For 7 films that contain mercury, the minimum direct gap and ionisation energy are given in the following table. The values were obtained from calculations with WC in SIESTA 5.4.2. The crystal structures used here had been relaxed beforehand with a different method, PBEsol.

```
crystal           crystal structure    film  minimum direct gap (eV)  ionisation energy (eV)
ZrHgS3(11-20)                  R-3c   6.6 Å                     0.75                   5.916
Hg5SeS4(100)                  I-4m2   6.3 Å                     1.10                   5.462
HgS(110)                zinc blende   6.3 Å                     1.23                   5.322
CdHgTeS(11-20)                 P3m1   8.7 Å                     1.44                   5.305
HgSe(110)               zinc blende  10.9 Å                     0.53                   5.292
ZnCdHgTe3(010)                 Imm2   6.7 Å                     1.49                   5.081
ZnHg3Te2Se2(010)                 Cm  10.9 Å                     0.87                   5.048
```

From these values, no clear connection between ionisation energy and minimum direct gap can be drawn. The ionisation energy of CdHgTeS(11-20) (5.305 eV) is close to that of HgSe(110) (5.292 eV). Their minimum direct gap, however, differs clearly, with 1.44 eV for CdHgTeS(11-20) against 0.53 eV for HgSe(110). The ionisation energy ranges from 5.048 eV for ZnHg3Te2Se2(010) to 5.916 eV for ZrHgS3(11-20). If only the 4 crystals that contain sulfur are considered, a mean ionisation energy of 5.501 eV is obtained, compared with 5.140 eV for the remaining crystals.